For 17 crystals of two elements, the formation energies listed here come from calculations with PBE+D3(BJ), carried out in the unnamed code. Unlike the other columns, the mean atomic mass needs no calculation of this kind, since it comes straight from the formula.

| crystal | mean atomic mass (u) | formation energy (eV/atom) |
|---|---|---|
| InSb (Cmcm) | 118 | -0.016 |
| PbTe (zinc blende) | 167 | -0.080 |
| CuZn (CsCl type) | 64 | -0.098 |
| CsH (rock salt) | 67 | -0.224 |
| CoGe (C2/m) | 66 | -0.272 |
| PbSe (zinc blende) | 143 | -0.286 |
| MoPt2 (Immm) | 162 | -0.388 |
| TiCo (CsCl type) | 53 | -0.418 |
| PbSe (Cmcm) | 143 | -0.518 |
| NiAl (CsCl type) | 43 | -0.692 |
| Sr2Sb (I4/mmm) | 99 | -0.893 |
| IrAl (CsCl type) | 110 | -0.965 |
| NaCl (zinc blende) | 29 | -1.847 |
| CaO (CsCl type) | 28 | -2.642 |
| KF (CsCl type) | 29 | -2.730 |
| LiF (zinc blende) | 13 | -2.994 |
| LaF3 (P6_3/mmc) | 49 | -4.167 |

The highest formation energy in the table belongs to InSb, at -0.016 eV/atom, while LaF3 sits at the other end with -4.167 eV/atom. Broadly speaking, a higher formation energy goes hand in hand with a higher mean atomic mass in this table. The trend does not always hold. CuZn has a higher formation energy than PbSe (Cmcm) (-0.098 eV/atom against -0.518 eV/atom), yet its mean atomic mass is lower: 64 u compared with 143 u. Among the 3 entries that contain fluorine, the mean formation energy is -3.297 eV/atom, while for the others it is -0.667 eV/atom.